Crystals that contain sulfur: calculated densities of states near the Fermi level

Calculations with PBEsol in GPAW have given us the densities of states near the Fermi level of 14 crystals that contain sulfur, which are set out in the table below. The column for mean atomic mass is derived from the formulas alone and required no calculation.

```
crystal            mean atomic mass (u)  DOS within 0.2 eV of the Fermi level (states/eV per atom)
Fe3S4 (C2/m)                       42.3                                                      0.713
CdFe4P4S (I4/mmm)                  49.2                                                      0.707
Cu4TeSeS2 (P3m1)                   65.6                                                      0.698
BiSbS4 (P-6m2)                     76.5                                                      0.620
LaTi2S4I (P4/mmm)                  61.2                                                      0.567
CuSbS2 (R3m)                       62.4                                                      0.553
WS3 (Imma)                         70.0                                                      0.551
Ti2FeS4 (C2/m)                     40.0                                                      0.547
TaVS5 (Pm)                         56.0                                                      0.498
Ba2CaReS6 (I4/m)                   69.3                                                      0.492
YTi2S4I (P4/mmm)                   55.0                                                      0.483
Mg3Sn2S2 (R-3m)                    53.5                                                      0.385
Al3S2 (R32)                        29.0                                                      0.377
GaAuS2 (P-3m1)                     82.7                                                      0.332
```

Of all the entries, Fe3S4 shows the highest density of states near the Fermi level, namely 0.713 states/eV per atom, and GaAuS2 the lowest, namely 0.332 states/eV per atom. We see no clear relation between the mean atomic mass and the density of states near the Fermi level in this table. The mean density of states near the Fermi level of the 3 crystals that contain iron is 0.656 states/eV per atom. The crystals that remain have a mean density of states near the Fermi level of 0.505 states/eV per atom.